## Crystals of four elements: effective hole mass, mean nearest-neighbour distance, density and minimum direct gap

Calculations with SCAN+rVV10 in VASP were carried out for 12 crystals of four elements. The table lists the resulting effective hole mass, mean nearest-neighbour distance, density and minimum direct gap.

| crystal | hole mass (mₑ) | mean nearest-neighbour distance (Å) | density (g/cm³) | minimum direct gap (eV) |
|---|---|---|---|---|
| Mg2TiGeO6 (C2/m) | 1.007 | 1.94 | 4.725 | 2.844 |
| Al3CuP2S2 (P-4m2) | 0.785 | 2.31 | 2.926 | 1.503 |
| CuAu2PS4 (I-4) | 0.688 | 2.20 | 6.744 | 0.725 |
| GaBiSO6 (P312) | 0.600 | 1.79 | 6.708 | 2.742 |
| GaBiSeO6 (P312) | 0.558 | 1.89 | 6.988 | 1.918 |
| GaWBiO6 (P312) | 0.558 | 1.98 | 8.173 | 2.001 |
| LaTaSn2O6 (Fm-3m) | 0.465 | 2.22 | 6.891 | 1.496 |
| AlGaInP3 (P3m1) | 0.266 | 2.38 | 3.857 | 1.457 |
| Zn2SiSnP4 (I-4) | 0.247 | 2.31 | 4.080 | 1.711 |
| CdSnPb2Se4 (R3m) | 0.246 | 2.95 | 7.453 | 0.469 |
| InB4Sb4P (I-4) | 0.229 | 2.19 | 5.947 | 1.315 |
| Cd2HgSeS2 (Imm2) | 0.178 | 2.55 | 6.001 | 0.542 |

The mean nearest-neighbour distance was largest for CdSnPb2Se4 (2.95 Å) and smallest for GaBiSO6 (1.79 Å). As a rule, where the mean nearest-neighbour distance was larger, the minimum direct gap was smaller. Zn2SiSnP4 and InB4Sb4P went against this trend. Zn2SiSnP4 had the larger mean nearest-neighbour distance of the two (2.31 Å against 2.19 Å), yet its minimum direct gap was larger: 1.711 eV against 1.315 eV.